# Calculated lattice parameter c, formation energy and lattice parameter b of crystals of space group Pmmm

The table below gives the lattice parameter c, formation energy and lattice parameter b of 10 crystals of space group Pmmm. All values were obtained from SevenNet-0+D3(BJ) calculations carried out in SevenNet.

```
crystal        c (Å)  formation energy (eV/atom)   b (Å)
ZrTiO4          6.78                     -3.1750  6.7275
ZrHfTi2O8       6.75                     -3.2456  6.7030
HfTiO4          6.71                     -3.3179  6.6757
Hf4SiGeSn2O16   6.67                     -2.7679  6.6344
GeSnO4          6.59                     -1.7112  6.5533
SiGeSn2O8       6.54                     -1.8809  6.4648
SnSiO4          6.44                     -2.0407  6.4078
BaSrHfTiO6      5.73                     -3.3617  5.7254
BaSrTiSnO6      5.73                     -2.7997  5.7042
SrHfTiPbO6      5.70                     -2.9419  5.6696
```

The largest lattice parameter b in the table is that of ZrTiO4 (6.7275 Å), and the smallest is that of SrHfTiPbO6 (5.6696 Å). In general, the lattice parameter b tends to be larger where the lattice parameter c is larger. Averaged over the 3 crystals that contain strontium, the lattice parameter b is 5.6997 Å. For the other crystals the mean is 6.5952 Å.

Not all of the crystals listed need be obtainable in practice. Calculations such as these do not address that question, and some of the structures exist only on paper.